This update covers 16 crystals of space group P-4m2 that contain tellurium, with the elastic constant C33, mean nearest-neighbour distance, elastic constant C44 and shear modulus of each calculated with PBEsol in VASP 6.6.1.

```
crystal	C33 (GPa)	mean nearest-neighbour distance (Å)	C44 (GPa)	shear modulus (GPa)
ZnCd2HgTe4	57	2.7504	22	16
In3AgSb2Te2	57	2.7866	22	17
Zn4Te3Se	73	2.5676	33	25
MgCd3Te4	50	2.8017	19	13
LiIn3P2Te2	53	2.6124	14	16
NaLiHgTe2	47	2.8967	11	11
LiIn3Sb2Te2	39	2.7751	16	15
In3AuP2Te2	77	2.6164	27	20
Mg4Te3Se	46	2.7143	17	12
Cd4TeSeS2	63	2.5899	21	15
In3CuP2Te2	80	2.5546	34	25
Al3CuP2Te2	98	2.4440	41	33
Hg4Te3Se	53	2.7695	20	14
Be4Te3Se	104	2.3646	53	43
ZnCd3Te4	58	2.7488	22	16
TlCuTe2	59	2.6407	23	16
```

NaLiHgTe2 comes out on top for mean nearest-neighbour distance with 2.8967 Å, while Be4Te3Se sits at the bottom with 2.3646 Å. Where the elastic constant C33 is higher, the mean nearest-neighbour distance is usually smaller. A case that breaks the pattern is In3AgSb2Te2 next to Mg4Te3Se. Its elastic constant C33 is higher, 57 GPa compared with 46 GPa, and still its mean nearest-neighbour distance is larger, 2.7866 Å compared with 2.7143 Å. LiIn3P2Te2 and ZnCd3Te4 break the tendency too, since ZnCd3Te4 reaches the higher elastic constant C33 (58 GPa against 53 GPa) but ends up with the larger mean nearest-neighbour distance (2.7488 Å against 2.6124 Å).